# Calculated electron affinity, ionisation energy and band gap of films that contain nitrogen

We calculated the electron affinity, ionisation energy and band gap of 10 films that contain nitrogen with HISS, using the unnamed code, and list them in the following table. Lattice parameters and atomic positions were fixed at the values from an HSE06 relaxation.

| crystal | crystal structure | film | electron affinity (eV) | ionisation energy (eV) | band gap (eV) |
|---|---|---|---|---|---|
| ZnCN2(110) | I-42d | 9.3 Å | 2.17 | 7.42 | 5.244 |
| TaZn2N3(100) | Cmc2_1 | 14.6 Å | 2.63 | 6.61 | 3.978 |
| Ca2PN3(001) | Cmce | 11.2 Å | 1.18 | 5.11 | 3.931 |
| Zn2GaNO2(100) | Cmc2_1 | 4.8 Å | 2.80 | 6.55 | 3.754 |
| ZrZnN2(11-20) | P3m1 | 6.5 Å | 1.53 | 5.25 | 3.714 |
| CdSiN2(010) | Pna2_1 | 16.7 Å | 3.24 | 6.61 | 3.367 |
| La2SeNF(110) | C2/m | 11.4 Å | 2.06 | 5.38 | 3.321 |
| GeN2(001) | Pa-3 | 7.0 Å | 3.11 | 5.82 | 2.715 |
| Ba3ZnN2O(110) | P4/mmm | 8.6 Å | 1.30 | 3.03 | 1.728 |
| Ba2ZnAsN(010) | P2_1/m | 6.2 Å | 2.48 | 3.35 | 0.869 |

- Of all entries, ZnCN2(110) has the highest ionisation energy, at 7.42 eV, and Ba3ZnN2O(110) the lowest ionisation energy, at 3.03 eV.
- Crystals with a larger band gap tend to have a higher ionisation energy as well.
- The trend does not hold for Ca2PN3(001) and CdSiN2(010), among others: Ca2PN3(001) has the larger band gap of the two (3.931 eV against 3.367 eV) but a lower ionisation energy (5.11 eV against 6.61 eV).